The data set covers 9 films that contain phosphorus. For each of them the surface energy, minimum direct gap and ionisation energy were calculated in VASP with PBE, and the results are listed in the table.

```
crystal,crystal structure,film,surface energy (J/m²),minimum direct gap (eV),ionisation energy (eV)
GaInAsP(11-20),R3m,10.3 Å,0.490,0.9,5.02
GaPSe4(100),I-4,12.0 Å,0.256,1.4,5.84
B6As2PN3(10-10),P31m,8.9 Å,-1.032,1.0,4.49
Al3InP4(11-20),P3m1,9.9 Å,0.671,1.7,5.53
Ga3SbP2(010),Imm2,12.2 Å,0.724,0.7,4.54
HgSnPN(11-20),P3m1,7.9 Å,0.392,0.8,5.17
NaSrP(10-10),P-62m,13.3 Å,0.671,0.6,2.68
AlGa2As2P(010),Imm2,18.0 Å,0.552,1.3,5.12
K4ZnP2(11-20),R-3m,8.5 Å,0.312,0.3,2.78
```

A larger minimum direct gap mostly goes together with a higher ionisation energy in this set, with some exceptions. One departure from this trend is B6As2PN3(10-10): its minimum direct gap of 1.0 eV is larger than that of HgSnPN(11-20) (0.8 eV), yet its ionisation energy, 4.49 eV, is lower than the 5.17 eV of HgSnPN(11-20). Among the crystals listed, the largest minimum direct gap belongs to Al3InP4(11-20) (1.7 eV) and the smallest minimum direct gap to K4ZnP2(11-20) (0.3 eV).